Calculated values (mBJ, VASP) of the minimum direct gaps are tabulated for 10 crystals of three elements. Prior to these calculations, all structures had been relaxed with r2SCAN+D3(BJ). The column of mean atomic mass was obtained from the formula alone.

| crystal | minimum direct gap (eV) | mean atomic mass (u) |
|---|---|---|
| AlB7N8 (Cm) | 3.79 | 13 |
| MgSnO2 (P4mm) | 3.08 | 44 |
| ZnSnO2 (P4mm) | 2.73 | 54 |
| CdSnO2 (P4mm) | 1.74 | 66 |
| WMo3S8 (Pmm2) | 1.58 | 61 |
| In2Se2S (P-3m1) | 1.52 | 84 |
| WTeSe (P6_3mc) | 1.35 | 130 |
| BiSbS3 (Cm) | 1.11 | 85 |
| HfPtSe4 (P2/m) | 1.04 | 115 |
| InSbSe3 (R3m) | 0.92 | 95 |

The minimum direct gap ranges from 0.92 eV for InSbSe3 to 3.79 eV for AlB7N8. As a rule, the mean atomic mass falls as the minimum direct gap rises in this table. Against the tendency, the mean atomic mass of WTeSe is higher than that of InSbSe3 (130 u against 95 u), although WTeSe has the larger minimum direct gap (1.35 eV against 0.92 eV). Mean minimum direct gap: 1.21 eV for the 4 crystals that contain selenium, 2.34 eV for all others.